## Defect formation energy, gap between filled and empty levels, outward shift of the neighbours and maximum shift of a host atom for a set of silicon vacancies in crystals that contain carbon

The 9 silicon vacancies in crystals that contain carbon in the table are listed with their defect formation energy, gap between filled and empty levels, outward shift of the neighbours and maximum shift of a host atom. These were obtained from calculations with PBEsol in VASP.

```
crystal   crystal structure                                       defect  defect formation energy (eV)  gap between filled and empty levels (eV)  mean outward shift of neighbours (Å)  max. shift of a host atom (Å)
TiSiC2               P6_3mc                 Si vacancy, cell of 31 atoms                         5.111                                      0.62                                  0.62                            1.9
Si5PbC6                  Cm   Si vacancy (site 4 of 5), cell of 23 atoms                         5.604                                      0.08                                  0.23                            1.1
SiC                      Cm   Si vacancy (site 6 of 6), cell of 23 atoms                         4.260                                      0.87                                  0.36                            0.8
Si7SnC8                  Cm   Si vacancy (site 2 of 7), cell of 31 atoms                         7.413                                      0.06                                  0.45                            0.8
ZrSiC2                 P3m1   Si vacancy (site 2 of 2), cell of 31 atoms                         5.918                                      0.79                                  0.48                            0.6
Si14GeC               P-4m2   Si vacancy (site 3 of 4), cell of 31 atoms                         2.805                                      0.00                                 -0.36                            0.6
Si15C                  Amm2  Si vacancy (site 5 of 11), cell of 31 atoms                         2.654                                      0.00                                  0.14                            0.5
Hf2Si3C5               P3m1   Si vacancy (site 3 of 3), cell of 29 atoms                         7.228                                      0.00                                  0.31                            0.4
Si4SnC5                 R3m   Si vacancy (site 4 of 4), cell of 39 atoms                         7.005                                      0.00                                  0.27                            0.3
```

Crystals with a larger gap between filled and empty levels mostly have a larger outward shift of the neighbours as well. Compare the Si vacancy in Si5PbC6 with the Si vacancy in Hf2Si3C5: the gap between filled and empty levels is 0.08 eV and 0.00 eV, so the Si vacancy in Si5PbC6 has the larger gap between filled and empty levels. The outward shift of the neighbours of the Si vacancy in Si5PbC6 (0.23 Å) is nevertheless smaller than that of the Si vacancy in Hf2Si3C5 (0.31 Å). The largest outward shift of the neighbours belongs to the Si vacancy in TiSiC2 (0.62 Å), the smallest outward shift of the neighbours to the Si vacancy in Si14GeC (-0.36 Å). The energies listed are those of neutral defects, where atoms are exchanged with the pure elements.